Calculated effective electron mass, effective hole mass, density and band gap of crystals that contain tellurium

For 10 crystals that contain tellurium, the effective electron mass, effective hole mass, density and band gap below were computed with r2SCAN using VASP.

| crystal | structure | electron mass (mₑ) | hole mass (mₑ) | density (g/cm³) | band gap (eV) |
|---|---|---|---|---|---|
| AlIn3Te4 | Cmcm | 0.620 | 0.38 | 5.51 | 0.506 |
| SnTe2O6 | Pa-3 | 0.539 | 7.71 | 5.07 | 4.301 |
| NaLiY2Te4 | Cm | 0.429 | 0.33 | 4.93 | 1.190 |
| GeSnTeS | R3m | 0.227 | 0.31 | 5.41 | 0.554 |
| SnPb2Te2S | Cm | 0.185 | 0.17 | 7.08 | 0.615 |
| MgCd2Te3 | I-4m2 | 0.132 | 0.29 | 5.04 | 1.700 |
| MgZn4CdTe6 | Cm | 0.127 | 0.34 | 5.28 | 1.619 |
| ZnCd4Te5 | R3m | 0.096 | 0.22 | 5.65 | 1.136 |
| MgCdHgTe3 | Imm2 | 0.096 | 0.23 | 5.72 | 1.009 |
| Zn2CdHg3Te6 | Cm | 0.042 | 0.11 | 6.75 | 0.419 |

At the extremes of density stand SnPb2Te2S with 7.08 g/cm³ and NaLiY2Te4 with 4.93 g/cm³. The density mostly falls as the effective hole mass rises: a larger effective hole mass tends to come with a lower density. AlIn3Te4 goes against this: its effective hole mass is larger than that of MgCd2Te3 (0.38 mₑ against 0.29 mₑ), yet its density is higher (5.51 g/cm³ against 5.04 g/cm³).